Computed bulk modulus and Young's modulus for crystals that contain carbon

I ran MACE-MPA-0 calculations in MACE 0.3.16 for 14 crystals that contain carbon, and the table below gives the bulk modulus and Young's modulus that came out of them.

```json
[
  {"crystal": "TaW3C2N2", "structure": "Pmm2", "bulk modulus (GPa)": 335, "Young's modulus (GPa)": 351},
  {"crystal": "Hf4C3N", "structure": "Pm-3m", "bulk modulus (GPa)": 304, "Young's modulus (GPa)": 524},
  {"crystal": "VCrCN", "structure": "P4/mmm", "bulk modulus (GPa)": 282, "Young's modulus (GPa)": 368},
  {"crystal": "Ta3W3C5", "structure": "Cm", "bulk modulus (GPa)": 276, "Young's modulus (GPa)": 351},
  {"crystal": "Si2PbC3", "structure": "P3m1", "bulk modulus (GPa)": 193, "Young's modulus (GPa)": 232},
  {"crystal": "Ta3SiC4", "structure": "P-43m", "bulk modulus (GPa)": 177, "Young's modulus (GPa)": 136},
  {"crystal": "HfWGeC", "structure": "R3m", "bulk modulus (GPa)": 162, "Young's modulus (GPa)": 167},
  {"crystal": "Ta3Si4Ge2C5", "structure": "Cm", "bulk modulus (GPa)": 132, "Young's modulus (GPa)": 174},
  {"crystal": "Si7Ge3C4", "structure": "Imm2", "bulk modulus (GPa)": 122, "Young's modulus (GPa)": 130},
  {"crystal": "Si7Ge3SnC5", "structure": "Cm", "bulk modulus (GPa)": 116, "Young's modulus (GPa)": 111},
  {"crystal": "Al8C4S3O", "structure": "R3m", "bulk modulus (GPa)": 89, "Young's modulus (GPa)": 125},
  {"crystal": "Pb6C5", "structure": "C2/m", "bulk modulus (GPa)": 71, "Young's modulus (GPa)": 74},
  {"crystal": "GePb6C5", "structure": "P31m", "bulk modulus (GPa)": 69, "Young's modulus (GPa)": 86},
  {"crystal": "GeCO4", "structure": "Cc", "bulk modulus (GPa)": 44, "Young's modulus (GPa)": 60}
]
```

Hf4C3N comes out with the highest Young's modulus in the table (524 GPa), and GeCO4 with the lowest Young's modulus (60 GPa). The Young's modulus follows the bulk modulus fairly well, in the sense that crystals whose bulk modulus is higher mostly have a higher Young's modulus too. Ta3SiC4 and Ta3Si4Ge2C5 go against the trend. With a bulk modulus of 177 GPa, Ta3SiC4 lies above Ta3Si4Ge2C5 at 132 GPa, while its Young's modulus is lower, at 136 GPa against 174 GPa. The 3 crystals that contain nitrogen have a mean Young's modulus of 414 GPa, while the others average 150 GPa.